Crystals of space group Fm-3m: mean nearest-neighbour distance and density

Using CHGNet 0.3.0 in the chgnet package, we calculated the mean nearest-neighbour distance and density of 8 crystals of space group Fm-3m, and the results are listed below.

```
crystal     mean nearest-neighbour distance (Å)  density (g/cm³)
Cr6Cu2CN                                  2.055            7.032
La2TiCoO6                                 2.115            6.501
Cs2AuPdF6                                 2.366            6.150
Cs2LiInF6                                 2.348            4.784
K2ReBr6                                   2.799            4.145
Cs2KAlI6                                  3.167            3.866
Rb2KFeF6                                  2.272            3.421
Cs2LiLaCl6                                2.899            3.235
```

Of all entries, Cr6Cu2CN has the highest density at 7.032 g/cm³, and Cs2LiLaCl6 has the lowest density at 3.235 g/cm³. There is a general tendency for the mean nearest-neighbour distance to be smaller in crystals whose density is higher. Exceptions exist. Take Cs2AuPdF6: its density, 6.150 g/cm³, is higher than that of Rb2KFeF6, 3.421 g/cm³. Yet its mean nearest-neighbour distance, 2.366 Å, is larger than that of Rb2KFeF6, 2.272 Å. Of the crystals listed, 3 contain potassium. Their mean density is 3.811 g/cm³, while the others have a mean of 5.540 g/cm³.

These calculations do not tell us whether all of these crystals can actually be made, and some of them exist only on paper.